## Table of band gap and density for crystals that contain hydrogen

Below are 16 crystals that contain hydrogen with their band gap and density. All values are calculated, with rVV10 in the unnamed code.

| crystal | band gap (eV) | density (g/cm³) |
|---|---|---|
| H8C9S (P2_1/c) | 2.563 | 1.404 |
| Te2H3C4NO (P-1) | 0.000 | 3.477 |
| H2C3S2 (P2_1/c) | 1.216 | 1.784 |
| H2C5S2BrN2 (P2_1/c) | 1.160 | 2.168 |
| AsH5C4SO4 (P-1) | 2.580 | 2.082 |
| H4C8N (P-1) | 1.362 | 1.440 |
| SiH9C3Cl (P2_1/m) | 5.615 | 1.210 |
| H8SeC9 (P2_1/c) | 2.385 | 1.759 |
| H3C4S (P2_1/c) | 2.381 | 1.511 |
| H3C4S2NO (P-1) | 1.029 | 1.803 |
| PH5C4SO4 (P-1) | 2.566 | 1.683 |
| H5C4SNO4 (P-1) | 3.456 | 1.820 |
| HC (Pbca) | 4.196 | 1.161 |
| H4C5 (P2_1/c) | 2.927 | 1.282 |
| H2C11OF4 (P-1) | 1.716 | 1.984 |
| H3Se2C4NO (P-1) | 0.510 | 2.774 |

In most pairs of crystals, the one with the larger band gap has the lower density. One deviation concerns AsH5C4SO4 and H4C8N: with 2.580 eV against 1.362 eV, AsH5C4SO4 has the larger band gap, yet its density, 2.082 g/cm³, is higher than the 1.440 g/cm³ of H4C8N. The same break occurs between H5C4SNO4 and H3C4S, too. In my data H5C4SNO4 has a band gap of 3.456 eV and H3C4S one of 2.381 eV, so the band gap of H5C4SNO4 is larger. Even so, the density of H5C4SNO4 comes out at 1.820 g/cm³, which is higher than the 1.511 g/cm³ of H3C4S. The 7 crystals that contain oxygen have a mean density of 2.232 g/cm³, the others one of 1.524 g/cm³.